## Computed densities of states near the Fermi level of crystals of two elements

For 14 crystals of two elements, the densities of states near the Fermi level were calculated with PBE using Quantum ESPRESSO 7.5, and the results are collected in the table. The geometries came from an earlier relaxation with PBEsol. No calculation was needed for the mean atomic mass, which followed from the formula.

```
crystal   structure  DOS within 0.2 eV of the Fermi level (states/eV per atom)  mean atomic mass (u)
CoRh             Pm                                                        1.3                 80.92
Ti2W3        I4/mmm                                                        1.2                129.45
NiW            R-3m                                                        1.1                121.27
Fe6Ru          C2/m                                                        0.9                 62.31
Re2W5          C2/m                                                        0.7                184.52
MoAs         I4_1md                                                        0.7                 85.44
NiBi      rock salt                                                        0.6                133.84
ScIn3    Cu3Au type                                                        0.5                 97.35
AlNi           Cmcm                                                        0.4                 42.84
NbSi2        P6_222                                                        0.4                 49.69
LiPd        WC type                                                        0.3                 56.68
WGe2         I4/mmm                                                        0.3                109.70
InAu2      P6_3/mmc                                                        0.2                169.59
YBi       rock salt                                                        0.2                148.94
```

No clear connection between the density of states near the Fermi level and the mean atomic mass was found in this set.